# Gap between filled and empty levels and maximum shift of a host atom, point defects in crystals that contain magnesium

8 point defects in crystals that contain magnesium. Columns: gap between filled and empty levels and maximum shift of a host atom. Values calculated with r2SCAN, run in the unnamed code.

\begin{tabular}{lrrrr}
\hline
crystal & crystal structure & defect & gap between filled and empty levels (eV) & max. shift of a host atom (Å) \\
\hline
MgZnO2 & R-3m & Mg-on-Zn antisite, cell of 64 atoms & 3.5 & 0.02 \\
Mg2Al3InO8 & Cm & O vacancy (site 7 of 8), cell of 55 atoms & 2.5 & 0.04 \\
MgZn6Te7 & R3m & Zn vacancy (site 5 of 6), cell of 41 atoms & 0.0 & 0.14 \\
MgCdSe2 & R3m & Se-on-Mg antisite, cell of 28 atoms & 1.6 & 0.18 \\
MgZn5Te3S3 & Pm & Zn vacancy (site 5 of 5), cell of 23 atoms & 0.0 & 0.20 \\
MgZn2O3 & P6\_3mc & Mg vacancy, cell of 47 atoms & 0.0 & 0.23 \\
Mg2ZnCdO4 & P4/mmm & F interstitial, cell of 33 atoms & 0.0 & 1.24 \\
MgMnTeO6 & P312 & Mn interstitial, cell of 28 atoms & 0.0 & 2.09 \\
\hline
\end{tabular}

Where the maximum shift of a host atom is larger, the gap between filled and empty levels is mostly smaller. Counterexample: maximum shift of a host atom of the Se-on-Mg antisite in MgCdSe2 is larger than that of the Zn vacancy in MgZn6Te7 (0.18 Å, 0.14 Å), yet the gap between filled and empty levels of the Se-on-Mg antisite in MgCdSe2 is larger (1.6 eV, 0.0 eV). Of all entries, the Mn interstitial in MgMnTeO6 has the largest maximum shift of a host atom and the Mg-on-Zn antisite in MgZnO2 the smallest (2.09 Å and 0.02 Å).